Using Quantum ESPRESSO at the LDA level, we calculated the band gap and effective hole mass of 10 crystals of three elements. The results are tabulated below. Before these calculations, all structures had been relaxed with rev-vdW-DF2. The mean atomic mass is derived from the formula alone and is included for reference.

```json
[
  {"crystal": "PtBrCl", "structure": "Cc", "band gap (eV)": 0.6, "hole mass (mₑ)": 1.668, "mean atomic mass (u)": 103.5},
  {"crystal": "MgSnS2", "structure": "P4mm", "band gap (eV)": 0.6, "hole mass (mₑ)": 0.711, "mean atomic mass (u)": 51.8},
  {"crystal": "Ge3SnS4", "structure": "Pm", "band gap (eV)": 0.9, "hole mass (mₑ)": 0.429, "mean atomic mass (u)": 58.1},
  {"crystal": "HfCdCl6", "structure": "R-3m", "band gap (eV)": 3.6, "hole mass (mₑ)": 3.713, "mean atomic mass (u)": 63.0},
  {"crystal": "B2SeC", "structure": "R3m", "band gap (eV)": 0.4, "hole mass (mₑ)": 0.362, "mean atomic mass (u)": 28.2},
  {"crystal": "GeSnO2", "structure": "Pmc2_1", "band gap (eV)": 0.7, "hole mass (mₑ)": 0.570, "mean atomic mass (u)": 55.8},
  {"crystal": "ScSbO3", "structure": "P4mm", "band gap (eV)": 0.6, "hole mass (mₑ)": 0.566, "mean atomic mass (u)": 42.9},
  {"crystal": "PtAsF", "structure": "P3m1", "band gap (eV)": 0.4, "hole mass (mₑ)": 0.352, "mean atomic mass (u)": 96.3},
  {"crystal": "In2PI", "structure": "P-6m2", "band gap (eV)": 0.7, "hole mass (mₑ)": 5.068, "mean atomic mass (u)": 96.9},
  {"crystal": "B2PN", "structure": "P-6m2", "band gap (eV)": 0.4, "hole mass (mₑ)": 0.110, "mean atomic mass (u)": 16.7}
]
```

As a rule, though not in every case, the band gap is larger where the effective hole mass is larger. The tendency does not hold for PtBrCl and Ge3SnS4. The effective hole mass is 1.668 mₑ for PtBrCl and 0.429 mₑ for Ge3SnS4, while the band gap is 0.6 eV and 0.9 eV respectively, so the band gap of PtBrCl is smaller. The effective hole mass ranges from 0.110 mₑ for B2PN to 5.068 mₑ for In2PI.